## Calculated density and maximum zone-centre phonon frequency without LO shift of crystals that contain cadmium

Below you will find 13 crystals that contain cadmium, together with their density and maximum zone-centre phonon frequency without LO shift. These numbers were calculated using UPET and PET-OMAD-S.

```
crystal       structure  density (g/cm³)  max. phonon at Γ, no LO shift (cm⁻¹)
CdNiO4             Imma              4.5                                   846
CdO            P4_2/mnm              6.3                                   476
Cd4Sb2Se          P-6m2              5.5                                   213
InCdSbS4            I-4              4.3                                   298
Cd3SnTe4         P4/mmm              7.2                                   127
Cd2AuSn           F-43m             10.6                                   106
Cd5Te2SeS2        I-4m2              5.5                                   258
Cd4Pb2Te3Se3       P3m1              6.0                                   181
Zn2Cd3HgSe6          Cm              6.0                                   208
CdHgTeSe            R3m              6.9                                   155
Mg2CdWTe6         Fm-3m              5.7                                   206
Cd4HgS5          P6_3mc              5.4                                   293
CdHg2S3              Cm              6.7                                   288
```

The highest maximum zone-centre phonon frequency without LO shift in this table is that of CdNiO4, 846 cm⁻¹, while the lowest is that of Cd2AuSn, 106 cm⁻¹. In most cases, a crystal whose density is higher has a lower maximum zone-centre phonon frequency without LO shift. Compared with Cd4Sb2Se, CdO has the higher density (6.3 g/cm³ against 5.5 g/cm³), yet its maximum zone-centre phonon frequency without LO shift of 476 cm⁻¹ is higher than the 213 cm⁻¹ of Cd4Sb2Se.